### Films that contain rhodium: calculated mean nearest-neighbour distance, surface energy and work function

This entry collects mean nearest-neighbour distance, surface energy and work function for 9 films that contain rhodium. The values come from r2SCAN calculations carried out in the unnamed plane-wave code.

```
crystal	crystal structure	film	mean nearest-neighbour distance (Å)	surface energy (J/m²)	work function (eV)
Co3Rh(311)	Cu3Au type	6.5 Å	2.4106	2.48	4.6
TaAl5Rh4(110)	P4/mmm	4.2 Å	2.5275	2.08	4.6
Zr2Rh(101)	I4/mcm	4.2 Å	2.5530	1.76	3.6
VRh8(100)	I4/mmm	8.0 Å	2.5701	2.63	4.4
MnRhSb(110)	half-Heusler	6.4 Å	2.5804	1.24	4.4
RhTe2(10-10)	CdI2 type	10.2 Å	2.5890	0.70	4.9
ThGaRh(10-10)	P-62m	6.1 Å	2.6824	1.50	2.8
ScRh(110)	CsCl type	11.3 Å	2.7243	1.74	4.0
RhPb(10-10)	P6/mmm	11.4 Å	2.7415	1.14	4.1
```

Crystals with a larger mean nearest-neighbour distance generally have a lower surface energy, though not without exception. VRh8(100) and TaAl5Rh4(110) run against this trend. The mean nearest-neighbour distance of VRh8(100) is larger (2.5701 Å versus 2.5275 Å), while its surface energy is higher (2.63 J/m² versus 2.08 J/m²). With nearly identical mean nearest-neighbour distance (2.5701 Å for VRh8(100), 2.5804 Å for MnRhSb(110)), the two crystals still show a clear difference in surface energy: 2.63 J/m² and 1.24 J/m² respectively. The largest mean nearest-neighbour distance here belongs to RhPb(10-10) (2.7415 Å), and the smallest to Co3Rh(311) (2.4106 Å).